Band gaps computed for crystals that contain tungsten

The table lists band gaps for 8 crystals that contain tungsten, calculated with optB88-vdW in CP2K 2026.2. All calculations used structures relaxed earlier with rev-vdW-DF2. The mean atomic mass is not calculated but follows from the formula.

| crystal | structure | band gap (eV) | mean atomic mass (u) |
|---|---|---|---|
| WTe2 | P6_3/mmc | 0.8 | 146 |
| WMo3Te8 | Pmm2 | 0.7 | 124 |
| WMo3Te5Se3 | P3m1 | 0.2 | 112 |
| WSeS | P-3m1 | 0.8 | 98 |
| W2SeS3 | P-6m2 | 0.4 | 90 |
| NbW3SeS7 | P3m1 | 0.0 | 79 |
| TiWSeS3 | P3m1 | 0.0 | 68 |
| ZrW2MoS8 | P-6m2 | 0.0 | 68 |

The 5 crystals that contain sulfur have a mean band gap of 0.2 eV, the others one of 0.6 eV. In most cases a crystal with a higher mean atomic mass also has a larger band gap. WMo3Te8 is an exception: its mean atomic mass is higher than that of WSeS (124 u against 98 u), yet its band gap is smaller (0.7 eV against 0.8 eV).